**Calculated distance to the site's neighbours and density of states near the Fermi level for point defects in crystals that contain oxygen**

We start from 9 point defects in crystals that contain oxygen. For each of them the table gives the distance to the site's neighbours and density of states near the Fermi level, calculated at the PBE level with VASP.

| crystal | crystal structure | defect | mean distance to neighbours (Å) | DOS within 0.4 eV of the Fermi level (states/eV per atom) |
|---|---|---|---|---|
| NaTi2O3 | P-3m1 | 16.7% F | 2.40 | 0.62 |
| CsOs2O6 | Fd-3m | Rb-doped, cell of 36 atoms | 3.16 | 0.61 |
| BaTi2As2O | P4/mmm | N-doped, cell of 24 atoms | 2.00 | 0.59 |
| SrFeNO2 | P4/mmm | 25% C | 1.79 | 0.49 |
| TiIrO4 | Cmmm | Ru-doped, cell of 24 atoms | 1.98 | 0.43 |
| Ir3WO8 | Immm | Bi-doped, cell of 24 atoms | 2.24 | 0.42 |
| SnO | – | 25% F, sheet | 2.41 | 0.40 |
| LiTiO2 | P4/mmm | F-doped, cell of 32 atoms | 2.18 | 0.34 |
| ReWO6 | P4/mmm | F-doped, cell of 32 atoms | 2.09 | 0.21 |

In this table the distance to the site's neighbours and the density of states near the Fermi level show no clear relation to each other.